For this part of the report, 6 sheets that contain indium were calculated with GLLB-SC in GPAW, and their effective electron mass and effective hole mass are given in the table. Before these calculations, all structures had been relaxed with PBE+D3(BJ).

<table>
<tr><th>crystal</th><th>form</th><th>electron mass (mₑ)</th><th>hole mass (mₑ)</th></tr>
<tr><td>InSe</td><td>2 layers</td><td>0.18</td><td>2.4</td></tr>
<tr><td>YInSe2S</td><td>3 layers</td><td>0.51</td><td>0.7</td></tr>
<tr><td>InBiSe3</td><td>3 layers</td><td>0.38</td><td>0.6</td></tr>
<tr><td>GaInSe2</td><td>single layer</td><td>0.19</td><td>3.1</td></tr>
<tr><td>GaInTeSe</td><td>single layer</td><td>0.23</td><td>0.2</td></tr>
<tr><td>In2SeS</td><td>4 layers</td><td>0.20</td><td>2.2</td></tr>
</table>

- Crystals with a larger effective electron mass tended to have a smaller effective hole mass.
- An exception to this was YInSe2S: its effective electron mass (0.51 mₑ) was larger than that of GaInTeSe (0.23 mₑ), but its effective hole mass (0.7 mₑ) was larger than that of GaInTeSe (0.2 mₑ).
- The effective hole mass ranged from 0.2 mₑ for GaInTeSe to 3.1 mₑ for GaInSe2.